Using GPAW 26.7.0 with PBE, we computed the maximum shift of a host atom and defect formation energy of 9 copper interstitials in crystals that contain germanium. The table gives the values.

```json
[
  {"crystal": "SiGe4Sn3", "crystal structure": "P-43m", "defect": "Cu interstitial, cell of 33 atoms", "max. shift of a host atom (Å)": 0.106, "defect formation energy (eV)": 1.5},
  {"crystal": "SiGe", "crystal structure": "P3m1", "defect": "Cu interstitial, cell of 33 atoms", "max. shift of a host atom (Å)": 0.091, "defect formation energy (eV)": 1.5},
  {"crystal": "GeSiC2", "crystal structure": "R3m", "defect": "Cu interstitial, cell of 29 atoms", "max. shift of a host atom (Å)": 0.127, "defect formation energy (eV)": 4.4},
  {"crystal": "Si7Ge5", "crystal structure": "Cm", "defect": "Cu interstitial, cell of 25 atoms", "max. shift of a host atom (Å)": 0.087, "defect formation energy (eV)": 1.5},
  {"crystal": "Ge", "crystal structure": "P4_32_12", "defect": "Cu interstitial, cell of 25 atoms", "max. shift of a host atom (Å)": 0.357, "defect formation energy (eV)": 0.7},
  {"crystal": "Si5Ge", "crystal structure": "P-3m1", "defect": "Cu interstitial, cell of 49 atoms", "max. shift of a host atom (Å)": 0.063, "defect formation energy (eV)": 1.6},
  {"crystal": "Si3Ge", "crystal structure": "P-4m2", "defect": "Cu interstitial, cell of 33 atoms", "max. shift of a host atom (Å)": 0.049, "defect formation energy (eV)": 1.6},
  {"crystal": "Si2Ge", "crystal structure": "Imm2", "defect": "Cu interstitial, cell of 31 atoms", "max. shift of a host atom (Å)": 0.057, "defect formation energy (eV)": 1.5},
  {"crystal": "ZrHfGe2O8", "crystal structure": "I-4", "defect": "Cu interstitial, cell of 25 atoms", "max. shift of a host atom (Å)": 0.302, "defect formation energy (eV)": 5.5}
]
```

At the top of the range for maximum shift of a host atom was the Cu interstitial in Ge with 0.357 Å. At the bottom was the Cu interstitial in Si3Ge with 0.049 Å. No clear trend linked the maximum shift of a host atom to the defect formation energy in this set of crystals. The energies listed are for neutral defects, taking the pure elements as the source and sink of atoms.